Density of states near the Fermi level and work function for a set of films that contain nickel

The density of states near the Fermi level and work function in the following table are calculated values. They were obtained with r2SCAN in the unnamed code for 14 films that contain nickel. The crystal structures were relaxed beforehand with PBE, a different method from the one used for these calculations.

| crystal | crystal structure | film | DOS within 0.2 eV of the Fermi level (states/eV per atom) | work function (eV) |
|---|---|---|---|---|
| LaGa2Ni(100) | Cmmm | 8.5 Å | 0.883 | 3.8 |
| In2Ni3Bi2(110) | C2/m | 11.9 Å | 0.542 | 4.3 |
| NiPb3P4(100) | I-42m | 11.9 Å | 0.348 | 4.3 |
| Al2Ni3Sn(11-20) | – | 8 Å, Sn at the surface | 0.682 | 4.6 |
| CoNiRuGe6(11-20) | P3m1 | 8.1 Å | 0.575 | 4.7 |
| NiPtSi2(010) | Pmc2_1 | 17.6 Å | 0.416 | 4.7 |
| Mn2Fe3Ni5(101) | – | 10 Å, Mn at the surface | 0.633 | 4.7 |
| NiGe(100) | Pnma | 8.1 Å | 0.556 | 4.8 |
| CoNiSiGe(100) | P2_1 | 9.2 Å | 0.610 | 4.8 |
| Al3Ni2Pt2Ge3(11-20) | – | 8 Å, Ge at the surface | 0.363 | 4.8 |
| NiPdSiGe(010) | – | 12 Å, Ge at the surface | 0.519 | 4.9 |
| FeNi(101) | – | 10 Å, Fe at the surface | 0.713 | 4.9 |
| Ni2Si(110) | antifluorite | 9.4 Å | 0.490 | 4.9 |
| Fe2Ni9Pt(0001) | P-3m1 | 12.4 Å | 0.696 | 5.1 |

In this table, the work function and the density of states near the Fermi level show no clear relation. If you split the table into the 3 crystals that contain iron and the rest, the mean density of states near the Fermi level is 0.681 states/eV per atom for the first group and 0.544 states/eV per atom for the second.